Values of effective electron mass and minimum optical phonon frequency obtained for crystals that contain indium

The following table contains the effective electron mass and minimum optical phonon frequency of 16 crystals that contain indium. These values were obtained by calculation with LDA, run in the unnamed code.

```
crystal,electron mass (mₑ),min. optical phonon at Γ (cm⁻¹)
LiInO2 (P6_3/mmc),0.33,-129.3
InBN2 (P3m1),0.16,42.8
Ga3InCu4O8 (C2/m),0.49,48.4
Ga2In3As2P3 (Imm2),0.03,49.5
GaInSeS (R3m),0.11,51.3
Lu3GaInN5 (R3m),0.38,51.9
ScInCdO4 (R3m),0.25,56.9
Y3GaInN5 (R3m),0.42,59.3
AlIn3P4 (P-43m),0.11,65.4
ScInO3 (P6_3/mmc),0.35,70.5
AlGaIn2O6 (P-6m2),0.25,89.4
Y2ScInN4 (R-3m),0.39,96.6
YSc2In2N5 (Imm2),0.27,101.3
ScInN2 (P-3m1),0.19,114.7
AlInO3 (R3c),0.31,149.4
ScAlGaInO6 (R3),0.36,153.4
```

Across these crystals, the effective electron mass varied without any evident pattern with respect to the minimum optical phonon frequency.

In the table of phonon frequencies, a negative value stood for an imaginary frequency, which meant that the structure was not stable in this form.